### Calculated band gaps for a set of crystals that contain selenium

The table below lists the band gaps of 16 crystals that contain selenium, calculated with optB88-vdW in SIESTA. All calculations start from structures previously relaxed with PBE. Keep in mind that the mean atomic mass is taken from the formula and is not an output of the calculations.

```json
[
  {"crystal": "Ta3NbSe10 (P4mm)", "band gap (eV)": 0.0, "mean atomic mass (u)": 101.82},
  {"crystal": "La2MoSbSe2 (P-4m2)", "band gap (eV)": 0.0, "mean atomic mass (u)": 108.91},
  {"crystal": "AlGeAsSe (P4/mmm)", "band gap (eV)": 0.0, "mean atomic mass (u)": 63.38},
  {"crystal": "LiGaSe2 (R3m)", "band gap (eV)": 0.0, "mean atomic mass (u)": 58.65},
  {"crystal": "Cd3CoSe3S (Amm2)", "band gap (eV)": 0.2, "mean atomic mass (u)": 83.14},
  {"crystal": "Cd3CoSe4 (Amm2)", "band gap (eV)": 0.2, "mean atomic mass (u)": 89.01},
  {"crystal": "In2Se3 (Cc)", "band gap (eV)": 0.5, "mean atomic mass (u)": 93.31},
  {"crystal": "ZrSnSe2S2 (C2)", "band gap (eV)": 0.9, "mean atomic mass (u)": 72.00},
  {"crystal": "Ga2Se3 (Cc)", "band gap (eV)": 1.0, "mean atomic mass (u)": 75.27},
  {"crystal": "Zn5Se4S (R3m)", "band gap (eV)": 1.3, "mean atomic mass (u)": 67.48},
  {"crystal": "GeSe2 (Fdd2)", "band gap (eV)": 1.4, "mean atomic mass (u)": 76.86},
  {"crystal": "Ge2Se3S (P1)", "band gap (eV)": 1.5, "mean atomic mass (u)": 69.04},
  {"crystal": "NaGaSe2 (I4/mcm)", "band gap (eV)": 1.6, "mean atomic mass (u)": 62.66},
  {"crystal": "NaBiP2Se6 (P2_1)", "band gap (eV)": 1.7, "mean atomic mass (u)": 76.77},
  {"crystal": "AgBiP2Se6 (P2_1)", "band gap (eV)": 1.8, "mean atomic mass (u)": 85.26},
  {"crystal": "NaAgBi2P4Se12 (P1)", "band gap (eV)": 1.8, "mean atomic mass (u)": 81.02}
]
```

No clear relation between band gap and mean atomic mass shows up in this table. Among the crystals that contain phosphorus, 3 in number, the mean band gap is 1.8 eV, against 0.7 eV among the others.